Computed maximum zone-centre phonon frequency without LO shift, band gap and minimum optical phonon frequency for a set of crystals that contain caesium

For 7 crystals that contain caesium, we report the maximum zone-centre phonon frequency without LO shift, band gap and minimum optical phonon frequency as obtained from calculations with PBEsol, run in VASP.

| crystal | structure | max. phonon at Γ, no LO shift (cm⁻¹) | band gap (eV) | min. optical phonon at Γ (cm⁻¹) |
|---|---|---|---|---|
| CsNaGeBr6 | F-43m | 213.00 | 0.215 | −30 |
| CsZnAs | P-6m2 | 232.65 | 0.342 | 61 |
| CsMo2BiO8 | P-3m1 | 940.73 | 3.476 | 24 |
| CsLiNb2O6 | P4/mmm | 805.54 | 1.394 | −259 |
| CsK2Bi | Heusler | 105.26 | 0.462 | 41 |
| CsKNiF6 | F-43m | 631.92 | 1.659 | 60 |
| Cs2PdI6 | I4/mmm | 211.17 | 0.201 | 13 |

In general, the band gap follows the maximum zone-centre phonon frequency without LO shift: where the maximum zone-centre phonon frequency without LO shift is higher, the band gap is usually larger too. Set against CsK2Bi, CsNaGeBr6 breaks the pattern: with 213.00 cm⁻¹ its maximum zone-centre phonon frequency without LO shift is higher than the 105.26 cm⁻¹ of CsK2Bi, but with 0.215 eV its band gap is smaller than the 0.462 eV of CsK2Bi. The band gap is largest for CsMo2BiO8, with 3.476 eV, and smallest for Cs2PdI6, with 0.201 eV. Wherever a phonon table contains a negative frequency, that value denotes an imaginary mode, and the structure in question is therefore not stable as given.